Listed below are 11 crystals that contain phosphorus with their elastic constant C13 and elastic constant C44. All values were calculated with PET-MAD-S 1.6, using UPET 0.3.1.

\begin{tabular}{lrrr}
\hline
crystal & structure & C13 (GPa) & C44 (GPa) \\
\hline
Ga8Sb3As2P3 & P3m1 & 27 & 32.1 \\
BPO4 & I-4 & 44 & 68.4 \\
LiZnPSe4 & I-4 & 24 & 22.5 \\
In4As2PN & P-42m & 59 & 37.4 \\
GaIn2As2P & P3m1 & 33 & 27.7 \\
In6PN5 & P3m1 & 82 & 38.8 \\
ScVSbP & P6\_3mc & 73 & 98.1 \\
Al8Bi4As3P & R3m & 30 & 27.9 \\
Al2PN & R3m & 71 & 62.0 \\
GaPO4 & I-4 & 23 & 24.2 \\
GaInB2Sb2P2 & P3m1 & 28 & 33.2 \\
\hline
\end{tabular}

ScVSbP has the highest elastic constant C44 in the table, at 98.1 GPa, and LiZnPSe4 the lowest, at 22.5 GPa. A higher elastic constant C13 tends to go with a higher elastic constant C44, though not in every case. GaIn2As2P goes against this. Its elastic constant C13 is higher than that of Ga8Sb3As2P3 (33 GPa against 27 GPa), yet its elastic constant C44 is lower (27.7 GPa against 32.1 GPa). Mean elastic constant C44: 29.3 GPa for the 4 crystals that contain gallium, 50.7 GPa for the rest.